The mean nearest-neighbour distances given below for 15 crystals of three elements were obtained from PBEsol+U calculations performed with Quantum ESPRESSO 7.5. The mean atomic mass requires no calculation, being determined by the composition of each crystal.

```
crystal          structure  mean nearest-neighbour distance (Å)  mean atomic mass (u)
HgZnTe2               P3m1                               2.6928                130.29
Ti3AlN               Pm-3m                               2.2353                 36.92
ZrTiO4               I-4m2                               1.9838                 33.85
BaTiSe3               P3m1                               2.7071                 84.42
ZnCd3Te4             P-43m                               2.7159                114.13
KMnF3     cubic perovskite                               2.2829                 30.21
ZnHgS2                P3m1                               2.3847                 82.52
LiCrO2                R-3m                               2.0389                 22.73
MgTiO3                 R3m                               1.8819                 24.03
KFeF3     cubic perovskite                               2.2300                 30.39
FeRuSe4               P2/m                               2.3998                 78.80
SrHfO3    cubic perovskite                               2.2230                 62.82
BaTiO3                P3m1                               2.1159                 46.64
KPdF3     cubic perovskite                               2.2904                 40.50
InCuSe2              I-42d                               2.4652                 84.08
```

The mean nearest-neighbour distance ranges from 1.8819 Å for MgTiO3 to 2.7159 Å for ZnCd3Te4. In most cases, a crystal whose mean nearest-neighbour distance is larger also has a mean atomic mass that is higher. A comparison of KMnF3 and BaTiO3 runs against this tendency. KMnF3 has the larger mean nearest-neighbour distance of the two (2.2829 Å against 2.1159 Å), while its mean atomic mass (30.21 u) is lower than that of BaTiO3 (46.64 u).